**Crystals with the zinc-blende structure and their lattice parameter a, minimum direct gap and formation energy**

The calculations cover 14 crystals with the zinc-blende structure. They were run with PBEsol in the unnamed plane-wave code. The table collects the resulting lattice parameter a, minimum direct gap and formation energy.

| crystal | a (Å) | minimum direct gap (eV) | formation energy (eV/atom) |
|---|---|---|---|
| CdTe | 6.4893 | 0.65 | −0.382 |
| AlSb | 6.1572 | 1.47 | −0.123 |
| ZnTe | 6.0664 | 1.24 | −0.401 |
| SiSn | 5.9973 | 0.62 | 0.141 |
| CuI | 5.9394 | 1.17 | −0.275 |
| CdS | 5.8245 | 1.01 | −0.644 |
| GaAs | 5.6590 | 0.42 | −0.316 |
| SiGe | 5.5403 | 1.62 | 0.016 |
| AlP | 5.4704 | 3.15 | −0.579 |
| ZnS | 5.3565 | 2.09 | −0.831 |
| CuCl | 5.2900 | 0.55 | −0.416 |
| ScN | 4.8412 | 2.36 | −1.700 |
| GaN | 4.4981 | 1.70 | −0.582 |
| AlN | 4.3777 | 4.06 | −1.450 |

Of all crystals in the table, CdTe has the largest lattice parameter a, at 6.4893 Å. The smallest lattice parameter a belongs to AlN, at 4.3777 Å. The lattice parameter a and the formation energy tend to go together. A larger lattice parameter a mostly comes with a higher formation energy.

ZnTe and SiGe do not fit the tendency. ZnTe has a larger lattice parameter a (6.0664 Å, against 5.5403 Å for SiGe). Its formation energy is lower all the same (−0.401 eV/atom, against 0.016 eV/atom). Split the table into two groups. The 3 crystals that contain nitrogen average 4.5723 Å in lattice parameter a. The rest average 5.7991 Å.